Calculated band gap and volume per atom are tabulated for 11 crystals of space group P-62m. Calculations were done with PBE in ABINIT.

```
crystal     band gap (eV)  volume per atom (Å³)
Ta2VN3               0.00                  11.0
Pt2Si                0.00                  14.9
Ta2MoN3              0.00                  11.3
BaBr2                3.89                  34.9
Ba2H3NO6             2.87                  13.7
BaCl2                4.62                  30.0
Ta2NbN3              0.00                  11.5
Sc3CuSe2S3           1.35                  29.7
BaH2                 3.10                  18.3
Sr2H3NO6             2.91                  11.6
Sc3CuTe2S3           0.90                  33.2
```

Where the volume per atom is larger, the band gap is usually larger as well. Compare Sc3CuTe2S3 (volume per atom 33.2 Å³, band gap 0.90 eV) with BaH2 (volume per atom 18.3 Å³, band gap 3.10 eV). Sc3CuTe2S3 has the larger volume per atom, yet the smaller band gap. A close match in volume per atom is found for BaCl2 and Sc3CuSe2S3, at 30.0 Å³ and 29.7 Å³. In band gap they are clearly apart, at 4.62 eV and 1.35 eV.